Listed here are 7 crystals of space group Pnma together with their densities of states near the Fermi level, which were computed with PBEsol using CP2K. The mean atomic mass needs no calculation of the crystal and is obtained from the formula alone.

```
crystal  DOS within 0.2 eV of the Fermi level (states/eV per atom)  mean atomic mass (u)
CoAs                                                         0.648                  66.9
PtSi                                                         0.226                 111.6
PdSn                                                         0.244                 112.6
CoP                                                          0.521                  45.0
PdGe                                                         0.237                  89.5
PdSi                                                         0.277                  67.3
TiB                                                          0.497                  29.3
```

In general, a higher density of states near the Fermi level goes along with a lower mean atomic mass in this set. The tendency does not hold for every pair. CoAs has the higher density of states near the Fermi level (0.648 states/eV per atom against 0.497 states/eV per atom for TiB), yet its mean atomic mass of 66.9 u is higher than that of TiB, at 29.3 u. Of all the crystals in the table, CoAs shows the highest density of states near the Fermi level (0.648 states/eV per atom) and PtSi the lowest (0.226 states/eV per atom).